Listed below are 11 films that contain copper together with their work function and density of states near the Fermi level, as obtained from calculations with PBE in GPAW. The geometries were not optimized with the present method. They had been relaxed with PBEsol in advance.

| crystal | crystal structure | film | work function (eV) | DOS within 0.2 eV of the Fermi level (states/eV per atom) |
|---|---|---|---|---|
| MgAl2Cu(001) | Cmcm | 14.2 Å | 4.266 | 0.36 |
| Al2Cu3(001) | – | 8 Å, Al at the surface | 4.328 | 0.34 |
| CuF2(010) | P2_1/c | 11.6 Å | 7.174 | 0.79 |
| TiAl2Cu(100) | Pmn2_1 | 4.1 Å | 4.314 | 0.89 |
| CuAu2Pt3(100) | C2/m | 17.0 Å | 5.237 | 0.58 |
| AlCu(100) | C2/m | 5.9 Å | 4.153 | 0.40 |
| ScZrCu2(110) | P4/mmm | 9.0 Å | 3.608 | 1.18 |
| CoCuSbAs(11-20) | P3m1 | 5.7 Å | 4.405 | 0.74 |
| LiCdCu2(10-10) | P6_3/mmc | 3.7 Å | 4.123 | 0.28 |
| CuSn(11-20) | NiAs type | 6.2 Å | 4.337 | 0.54 |
| ZnCu(11-20) | R-3m | 6.6 Å | 4.246 | 0.38 |

No clear relation between work function and density of states near the Fermi level can be seen in this table.